This page collects Young's modulus and formation energy for 9 crystals that contain tungsten. All values come from PET-OMAD-S calculations in UPET 0.3.1.

| crystal | Young's modulus (GPa) | formation energy (eV/atom) |
|---|---|---|
| Ti2WCN2 (Imm2) | 407.76 | −1.1683 |
| W2C (P-31m) | 354.46 | −0.0706 |
| NbWSi4 (Cmmm) | 331.27 | −0.5044 |
| Ti3Al2W3C4 (P3m1) | 314.57 | −0.5514 |
| HfTiWSi6 (P2) | 277.32 | −0.5462 |
| TiTaRuW (F-43m) | 217.53 | −0.1086 |
| Al5AuW2 (P4/mmm) | 196.68 | −0.0722 |
| Hf6W6Bi3Sb (R3) | 173.67 | 0.2263 |
| TaWSi2C4 (I-4) | 107.68 | 0.2830 |

- At the top of the range for Young's modulus stands Ti2WCN2 with 407.76 GPa. At the bottom stands TaWSi2C4 with 107.68 GPa.
- The table shows a tendency for formation energy to fall where Young's modulus rises.
- Compare W2C with HfTiWSi6: W2C has the higher Young's modulus, 354.46 GPa against 277.32 GPa, while its formation energy of −0.0706 eV/atom is higher than the −0.5462 eV/atom of HfTiWSi6.